# Table of electron affinity, band gap and ionisation energy for sheets that contain selenium

The electron affinity, band gap and ionisation energy listed here for 12 sheets that contain selenium are calculated values (r2SCAN, the unnamed code).

```
crystal        electron affinity (eV)  band gap (eV)  ionisation energy (eV)
Al6Se5S                           3.8            2.3                   6.079
Al7GaTe2Se2S4                     3.8            1.8                   5.626
In4Te2SeS                         4.2            1.7                   5.914
PtSe2                             4.4            1.6                   5.962
WMoSe4                            3.9            1.6                   5.449
Zr3SeS5                           5.2            1.3                   6.529
BiSbTeSeS                         4.7            1.3                   6.001
Bi2Sb2Te4SeS                      4.4            1.0                   5.358
PtSnSe2S2                         4.8            1.0                   5.775
Bi2Sb2Te3Se3                      4.6            0.9                   5.477
Hf2TeSeS2                         4.8            0.4                   5.216
Zr2TeSeS2                         5.3            0.3                   5.588
```

- The band gap is largest for Al6Se5S (2.3 eV) and smallest for Zr2TeSeS2 (0.3 eV).
- Sorting by electron affinity roughly reverses the order by band gap, with smaller band gaps mostly among crystals of larger electron affinity.
- Not every pair fits. Although the electron affinity of Zr3SeS5 is larger than that of Bi2Sb2Te3Se3 (5.2 eV, 4.6 eV), its band gap, 1.3 eV, is larger than the 0.9 eV of Bi2Sb2Te3Se3.
- The 7 crystals that contain tellurium have a mean band gap of 1.1 eV, the others one of 1.6 eV.